This report covers 18 crystals of four elements. Their net spin moment per atom and density of states near the Fermi level were obtained from PBEsol calculations carried out with CP2K 2026.2. The crystal structures were relaxed beforehand with r2SCAN, a different method from the one used for these values. We list the mean atomic mass as well, but it is fixed by the formula and not computed in these runs.

```
crystal              mean atomic mass (u)  net moment per atom (μB)  DOS within 0.2 eV of the Fermi level (states/eV per atom)
Ba2AlOsO6 (Fm-3m)                      59                      0.29                                                      0.214
Ba2VPN4 (P4mm)                         52                      0.11                                                      0.227
Ba2HfRuO6 (Fm-3m)                      65                      0.20                                                      0.277
CrWAsO (P4/nmm)                        82                      0.00                                                      0.285
Al4CoCu2Pt (Cmmm)                      61                      0.09                                                      0.339
CrWPO (P4/nmm)                         71                      0.00                                                      0.344
Al4CoPtRh2 (Cmmm)                      71                      0.12                                                      0.362
CrWSbO (P4/nmm)                        93                      0.00                                                      0.383
Cr2TlBiO6 (Pmm2)                       61                      0.40                                                      0.417
Ba2TiRuO6 (P4/mmm)                     52                      0.00                                                      0.418
Zr2HfCrN4 (C2/m)                       59                      0.27                                                      0.420
Ba2CoMoO6 (Fm-3m)                      53                      0.30                                                      0.448
TiTa2Cr2C5 (I4/mmm)                    57                      0.39                                                      0.452
MnFe2CoPt2 (P4/mmm)                   103                      2.08                                                      0.522
LaTiAl2O6 (P-3m1)                      34                      0.00                                                      0.626
TiAl3Co3W (R-3m)                       61                      0.18                                                      0.746
NaLaRu2O6 (P4/mmm)                     46                      0.00                                                      0.853
KLaRu2O6 (P4/mmm)                      48                      0.00                                                      0.865
```

If we split the table into the 3 crystals that contain platinum and the rest, the mean net spin moment per atom comes out at 0.76 μB and 0.14 μB respectively. Knowing the mean atomic mass of a crystal in this table tells you little about its net spin moment per atom.